**The substitution energy and density of states near the Fermi level of point defects in crystals that contain germanium**

This table contains the substitution energy and density of states near the Fermi level of 11 point defects in crystals that contain germanium. All values were obtained from calculations with PBEsol in VASP 6.6.1.

| crystal | crystal structure | defect | substitution energy (eV) | DOS within 0.4 eV of the Fermi level (states/eV per atom) |
|---|---|---|---|---|
| Ge3C | P3m1 | Bi-doped, cell of 32 atoms | 1.680 | 0.239 |
| Pd2Pt2SiGe | Cm | Zn-doped, cell of 36 atoms | 1.282 | 0.362 |
| NbGeSb | P4/nmm | Pb-doped, cell of 24 atoms | 0.886 | 0.271 |
| Li2AlGa2Ge | Cm | Pb-doped, cell of 24 atoms | 0.568 | 0.222 |
| Au6GeSn | Pmm2 | Sb-doped, cell of 32 atoms | 0.457 | 0.297 |
| Ge3Sn | R3m | Si-doped, +0.5% biaxial strain in the (0001) plane, cell of 28 atoms | 0.136 | 0.087 |
| Ni4Pt4Si5Ge3 | Pm | Fe-doped, cell of 32 atoms | -0.081 | 0.279 |
| Si2GeC | Pmn2_1 | Ga-doped, cell of 32 atoms | -0.354 | 0.159 |
| Li2ZnGe | F-43m | Cu-doped, cell of 32 atoms | -0.402 | 0.074 |
| PdIrGe | P4/nmm | Zn-doped, cell of 24 atoms | -0.471 | 0.548 |
| Zn3Pt3Ge2 | Pm | Al-doped, cell of 32 atoms | -0.903 | 0.326 |

Among these crystals, the density of states near the Fermi level is highest for Zn-doped PdIrGe (0.548 states/eV per atom) and lowest for Cu-doped Li2ZnGe (0.074 states/eV per atom). There is no evident relation in this table between the density of states near the Fermi level of a crystal and its substitution energy. Only neutral defects are treated, with energies defined relative to the pure elements as the source and sink of atoms.